### Density and mean nearest-neighbour distance across crystals of space group C2/m

For 8 crystals of space group C2/m I calculated the density and mean nearest-neighbour distance with PET-OMat-S, using UPET 0.3.1. The results are in the table below. I took the mean atomic mass straight from the formula, not from the calculations.

```
crystal     density (g/cm³)  mean nearest-neighbour distance (Å)  mean atomic mass (u)
NbGaO4                  4.8                               1.9107                    38
MnCrB8                  4.4                               1.7940                    19
TaNb4N5                 9.3                               2.1762                    62
FeCo2Ni                 8.7                               2.4841                    58
InCuSe2                 6.5                               2.5734                    84
TiSn3O8                 6.1                               2.0238                    44
Ge6Te2Se3S              5.5                               2.7603                    80
AlGaCu2O4               5.5                               1.8957                    36
```

On the whole, mean nearest-neighbour distance rises with mean atomic mass in this table, with some exceptions. TaNb4N5 does not fit the trend. Compared with FeCo2Ni, its mean atomic mass is higher (62 u against 58 u), while its mean nearest-neighbour distance is smaller (2.1762 Å against 2.4841 Å). The largest mean nearest-neighbour distance in the table belongs to Ge6Te2Se3S (2.7603 Å), the smallest to MnCrB8 (1.7940 Å).